# Point defects in crystals that contain tin: change in volume per atom and distance to the site's neighbours

This exercise uses 6 point defects in crystals that contain tin. Their change in volume per atom and distance to the site's neighbours come from calculations with PBEsol in Quantum ESPRESSO.

| crystal | crystal structure | defect | change in volume (%) | mean distance to neighbours (Å) |
|---|---|---|---|---|
| GeSnTeSe | Pmm2 | 25% Cu, −0.75% biaxial strain in the (001) plane | -0.86 | 2.62 |
| Si7SnC8 | R3m | 14.3% P | -0.47 | 1.87 |
| SnS | rock salt | Pb-doped, cell of 32 atoms | 0.54 | 2.92 |
| CuAu2Sn3 | P6_3/mmc | 25% Ga | 0.82 | 2.79 |
| Sn4PbSe5 | I4/mmm | 10% Cl | 0.95 | 3.06 |
| PtSn2 | fluorite | Bi-doped, cell of 24 atoms | 1.16 | 2.89 |

Of all the crystals, Sn4PbSe5 with 10% Cl has the largest distance to the site's neighbours. It is 3.06 Å. At the other end stands Si7SnC8 with 14.3% P, with 1.87 Å. As a rule, the change in volume per atom is larger in the crystals whose distance to the site's neighbours is larger. The rule is not strict. Not every pair follows the trend. Take GeSnTeSe with 25% Cu and Si7SnC8 with 14.3% P, with a distance to the site's neighbours of 2.62 Å and 1.87 Å. The change in volume per atom values are -0.86 % and -0.47 %. So the change in volume per atom of GeSnTeSe with 25% Cu is smaller, against the trend.